For each of 14 point defects in crystals that contain aluminium, the table gives change in volume per atom and distance to the site's neighbours. The values come from calculations with PET-OMat-S, carried out in UPET.

```
crystal,crystal structure,defect,change in volume (%),mean distance to neighbours (Å)
Al8SbAs7,C2,"Hg-doped, cell of 32 atoms",1.3,2.6778
Al3AsP2,Imm2,20% S,-1.1,2.4588
Al2CuO4,spinel,"Co-doped, cell of 28 atoms",0.1,1.9692
Al4Ga2As5P,P3m1,6.25% Be,-1.2,2.3025
AlInSbP,R3m,"Ge-doped, cell of 28 atoms",-1.5,2.5168
HfNbAlC,P-6m2,25% Zr,2.1,2.2775
Al2GaAsP2,I-4m2,25% Pb,7.1,2.7351
YAl3O6,R3,8.33% Ge,1.3,1.9844
ZnAl2,P-3m1,"5.56% Ga, −3% biaxial strain in the (0001) plane",0.3,2.8344
ScAlGa2O6,R3,"Sn-doped, cell of 40 atoms",1.7,2.0915
GaAlAs2,R3m,12.5% Sn,1.7,2.6383
AlBSbN,R3m,25% Zn,1.0,2.1824
LiAl,R-3m,"6.25% Mg, +2% biaxial strain in the (111) plane",0.5,2.8295
GaAlN2,P3m1,12.5% Si,7.6,2.4517
```

The data give no consistent trend of distance to the site's neighbours with change in volume per atom. Splitting the table into the 3 crystals that contain oxygen and the rest gives a mean distance to the site's neighbours of 2.0150 Å for the first group and 2.5368 Å for the second. Of all entries, ZnAl2 with 5.56% Ga has the largest distance to the site's neighbours, 2.8344 Å, and Co-doped Al2CuO4 the smallest distance to the site's neighbours, 1.9692 Å.